## Summary of ionisation energy, minimum direct gap and electron affinity for films with (11-20) faces

The table lists the ionisation energy, minimum direct gap and electron affinity of 7 films with (11-20) faces, calculated with PBE+D3(BJ) in CP2K 2026.2. The structures had been relaxed beforehand with r2SCAN.

```
crystal             crystal structure   film  ionisation energy (eV)  minimum direct gap (eV)  electron affinity (eV)
MgSe(11-20)                  wurtzite  8.4 Å                    6.26                    2.900                    3.36
AlGa4As5(11-20)                   R3m  4.0 Å                    5.17                    1.894                    3.45
Cd3Hg2Se2S3(11-20)                R3m  4.3 Å                    5.60                    1.774                    3.83
Mg2Hg2SeS3(11-20)                 R3m  8.4 Å                    6.06                    1.661                    4.40
Ga2SbAs(11-20)                   P3m1  4.2 Å                    5.30                    1.552                    3.74
AlGa2AsP2(11-20)                 P3m1  7.9 Å                    5.44                    1.528                    4.18
Cd2Hg2Te3Se(11-20)                R3m  9.3 Å                    5.16                    1.115                    4.04
```

On the whole, the minimum direct gap fell as the electron affinity rose, though not in every case. This did not hold for Mg2Hg2SeS3(11-20) and Cd2Hg2Te3Se(11-20). Mg2Hg2SeS3(11-20) had a larger electron affinity (4.40 eV, against 4.04 eV for Cd2Hg2Te3Se(11-20)), and yet its minimum direct gap was larger: 1.661 eV against 1.115 eV. The electron affinity ranged from 3.36 eV for MgSe(11-20) to 4.40 eV for Mg2Hg2SeS3(11-20). Across the table, the 3 crystals that contain mercury had a mean electron affinity of 4.09 eV, and the others one of 3.68 eV.